Crystals of space group Ibam compared by lattice parameter b, lattice parameter c and minimum direct gap

Here 8 crystals of space group Ibam appear with their lattice parameter b, lattice parameter c and minimum direct gap, each computed with PBE+D3(BJ) using VASP.

| crystal | b (Å) | c (Å) | minimum direct gap (eV) |
|---|---|---|---|
| BeCl2 | 9.826 | 5.19 | 6.810 |
| CdCl2 | 11.980 | 6.81 | 3.075 |
| BeI2 | 11.265 | 5.96 | 3.991 |
| SnSe2 | 9.257 | 6.65 | 1.383 |
| BeBr2 | 10.423 | 5.50 | 5.499 |
| SiSe2 | 9.490 | 5.84 | 1.763 |
| SiS2 | 9.556 | 5.52 | 3.003 |
| GeSe2 | 9.070 | 6.14 | 0.854 |

The minimum direct gap ranges from 0.854 eV for GeSe2 to 6.810 eV for BeCl2. A larger lattice parameter b tends to go with a larger minimum direct gap. Compare CdCl2 with BeCl2: CdCl2 has the larger lattice parameter b (11.980 Å versus 9.826 Å) but the smaller minimum direct gap (3.075 eV versus 6.810 eV). Crystals that contain beryllium (3 of them) reach a mean minimum direct gap of 5.433 eV, against 2.016 eV for the rest. The series BeCl2 6.810 eV, BeBr2 5.499 eV, BeI2 3.991 eV replaces one element by the next heavier member of its group, and the minimum direct gap decreases each time.